Computed distance to the site's neighbours and change in volume per atom across point defects in crystals that contain silver

We report the distance to the site's neighbours and change in volume per atom of 18 point defects in crystals that contain silver. The values were obtained from SevenNet-0 calculations in SevenNet 0.13.0.

| crystal | crystal structure | defect | mean distance to neighbours (Å) | change in volume (%) |
|---|---|---|---|---|
| SrAg2Si2 | I4/mmm | 25% Cu | 2.51 | −3.529 |
| Al3CoAg2 | P3m1 | Cd-doped, cell of 24 atoms | 2.53 | 1.861 |
| AgGaS2 | I-42d | Cd-doped, cell of 32 atoms | 2.54 | 1.567 |
| Cu5AgI6 | Pm | 8.33% Te | 2.55 | −0.368 |
| K2AgBi | Cmcm | 25% Ge | 2.56 | −2.357 |
| AgPtBi2 | P-3m1 | Si-doped, cell of 36 atoms | 2.56 | −1.556 |
| AgI | I-4m2 | Se-doped, +3% biaxial strain in the (001) plane, cell of 32 atoms | 2.57 | −0.930 |
| Mg2AlAgS4 | I-42m | Ca-doped, cell of 64 atoms | 2.67 | 1.000 |
| Ag2HgSiS4 | I-42m | Sb-doped, cell of 32 atoms | 2.68 | 0.990 |
| K2AgAs | Cmcm | 12.5% Sn | 2.72 | 1.920 |
| In4CuAg | I422 | Ni-doped, cell of 24 atoms | 2.77 | −2.898 |
| NaAgCl2 | P3m1 | 16.7% Cd | 2.78 | 2.223 |
| In4CuAg3Te8 | P-4 | Zr-doped, cell of 32 atoms | 2.79 | −0.253 |
| Al6CuAg | P4/mmm | Zn-doped, cell of 32 atoms | 2.84 | 0.994 |
| Cu5AgSn2 | Pmm2 | 12.5% Cd | 2.84 | −0.271 |
| Ag | fcc | 6.25% Fe | 2.90 | −1.398 |
| Al4Ag3 | R3m | Hg-doped, cell of 28 atoms | 2.95 | 1.580 |
| InAgAu3 | P3m1 | Zn-doped, cell of 30 atoms | 3.04 | −0.973 |

Of all crystals listed, NaAgCl2 with 16.7% Cd has the largest change in volume per atom (2.223 %), while SrAg2Si2 with 25% Cu has the smallest change in volume per atom (−3.529 %). For these crystals, knowing the change in volume per atom says little about the distance to the site's neighbours. The mean change in volume per atom is 1.359 % among the 4 crystals that contain aluminium and −0.559 % among the others.